Worked example: elastic constant C44 and effective electron mass of crystals that contain caesium

The table below lists the elastic constant C44 and effective electron mass of 9 crystals that contain caesium, all calculated with PBEsol in Quantum ESPRESSO.

```
crystal	structure	C44 (GPa)	electron mass (mₑ)
Cs2IBr	Heusler	5.49	0.28
Cs2BrCl	Heusler	7.45	0.31
CsKBr2	P-3m1	9.43	0.37
CsBaH3	cubic perovskite	6.54	0.48
Cs4TiSe4	P-43m	5.27	1.67
CsRbSnF6	P3m1	9.91	0.65
CsPbCl3	cubic perovskite	4.76	0.25
CsLaS2	R-3m	21.06	0.56
Cs2HgSe	Heusler	12.86	0.28
```

Of the crystals in the table, CsLaS2 has the highest elastic constant C44, 21.06 GPa, and CsPbCl3 has the lowest, 4.76 GPa. The effective electron mass does not follow the elastic constant C44 in any recognisable way in this set.